Here we look at 15 point defects in crystals that contain antimony. For each one, the change in volume per atom and distance to the site's neighbours were computed with rev-vdW-DF2, using VASP 6.6.1, and the results are collected in the table.

```
crystal      crystal structure                                                                defect  change in volume (%)  mean distance to neighbours (Å)
TlSbO2                    P4mm  Ge-doped, −2.25% biaxial strain in the (001) plane, cell of 32 atoms                  -2.2                            1.987
ScGeSbTe4                  R3m                                             P-doped, cell of 28 atoms                  -2.3                            2.566
Ni2SbTe2              P6_3/mmc                                                              8.33% Mn                   1.0                            2.656
BSbN2                     P3m1                                                              6.25% Se                   5.3                            2.796
GaGe2SbTe5                P3m1                                                                  5% P                  -1.6                            2.814
GeSb2Se4                   R3m                                            Cl-doped, cell of 28 atoms                   0.7                            2.881
InGe2SbTe5                P3m1                                                                 5% Bi                  -0.2                            2.883
Ge2Sb2Te5                P-3m1                                                                25% Ti                  -3.2                            2.888
GeSnSb4Te8                R-3m                                                              12.5% As                  -4.7                            2.888
Sb4Te3Se3                 C2/m                                                              12.5% Ge                  -2.4                            2.928
ScGe2SbTe5                P3m1                                                                20% Bi                   1.0                            2.963
GeBi2Sb2Te7               P3m1                                                                25% Zr                  -1.4                            2.981
GeSb2Te2S2                 R3m                                            Cu-doped, cell of 28 atoms                  -0.4                            3.003
Sb2TeSe2                   R3m                                                                25% Bi                  -0.9                            3.026
Sb2Te3                    R-3m                                             I-doped, cell of 35 atoms                   0.6                            3.253
```

It is worth checking whether distance to the site's neighbours and change in volume per atom are related. In this table they show no clear connection. A close match in distance to the site's neighbours does not mean a close match in change in volume per atom. With 2.883 Å and 2.888 Å, InGe2SbTe5 with 5% Bi and GeSnSb4Te8 with 12.5% As are nearly equal in distance to the site's neighbours, yet their change in volume per atom is -0.2 % and -4.7 %.